Results for crystals of space group I-42m: minimum direct gaps

This table holds the calculated minimum direct gaps of 14 crystals of space group I-42m. The calculations were done in GPAW 26.7.0 at the PBE0@PBE level. The atomic positions and cell shapes were relaxed with r2SCAN first. Unlike the other columns, the mean atomic mass is simply worked out from the formula.

| crystal | mean atomic mass (u) | minimum direct gap (eV) |
|---|---|---|
| CaLi2SiO4 | 18.25 | 8.484 |
| Si7C | 26.08 | 1.569 |
| K2CaSiO4 | 26.29 | 6.272 |
| K3NbO8 | 28.18 | 6.037 |
| Si7Ge | 33.65 | 1.827 |
| K3TaO8 | 35.52 | 6.484 |
| SrAl2SnO6 | 35.63 | 3.135 |
| Si7Sn | 39.41 | 1.760 |
| BaAl2SnO6 | 40.60 | 3.045 |
| SrCaZr2O6 | 40.61 | 6.404 |
| Al2SnPbO6 | 47.59 | 3.476 |
| LaAl2BiO6 | 49.78 | 4.817 |
| SrCaHf2O6 | 58.07 | 6.757 |
| ZnAg2SnS4 | 66.01 | 2.013 |

The mean atomic mass does not follow the minimum direct gap in any clear way in this set. The minimum direct gap is largest for CaLi2SiO4 (8.484 eV) and smallest for Si7C (1.569 eV).